For 12 crystals of four elements we tabulate the density, mean nearest-neighbour distance and density of states near the Fermi level. These are computed results, obtained with LDA using GPAW 26.7.0.

\begin{tabular}{lrrrr}
\hline
crystal & structure & density (g/cm³) & mean nearest-neighbour distance (Å) & DOS within 0.2 eV of the Fermi level (states/eV per atom) \\
\hline
Ba2TiTaO6 & P4/mmm & 7.780 & 2.1463 & 0.21 \\
TaWMoP3 & P3m1 & 10.670 & 2.4426 & 0.44 \\
Al3CoNiRu & P4mm & 7.011 & 2.4726 & 0.39 \\
TiTaCo5Ru & Pmm2 & 11.307 & 2.4964 & 1.12 \\
Re2Te2SeS & P3m1 & 10.174 & 2.5130 & 0.75 \\
TaMnAlNi & F-43m & 10.572 & 2.5408 & 0.75 \\
TaAlCoRu & P4mm & 11.467 & 2.5671 & 0.57 \\
NbWTeSe3 & P3m1 & 8.400 & 2.5694 & 0.69 \\
WMoP2I2 & P-6m2 & 8.530 & 2.5936 & 0.57 \\
GaBiSbP & Pmm2 & 6.899 & 2.5983 & 0.37 \\
TaMoSi3Ge & P4mm & 8.584 & 2.6214 & 0.24 \\
TiAlIrW & F-43m & 13.164 & 2.6435 & 0.99 \\
\hline
\end{tabular}

- The density of states near the Fermi level ranges from 0.21 states/eV per atom for Ba2TiTaO6 up to 1.12 states/eV per atom for TiTaCo5Ru.
- The density of states near the Fermi level and the density tend to rise together: a higher density of states near the Fermi level mostly goes with a higher density.
- Compare Re2Te2SeS with TaAlCoRu. The density of states near the Fermi level is 0.75 states/eV per atom for Re2Te2SeS and 0.57 states/eV per atom for TaAlCoRu, so Re2Te2SeS has the higher density of states near the Fermi level, but its density is lower: 10.174 g/cm³ against 11.467 g/cm³.
- Another counter-example is given by NbWTeSe3 and TaWMoP3. Although NbWTeSe3 has a higher density of states near the Fermi level (0.69 states/eV per atom, against 0.44 states/eV per atom for TaWMoP3), its density of 8.400 g/cm³ is lower than the 10.670 g/cm³ found for TaWMoP3.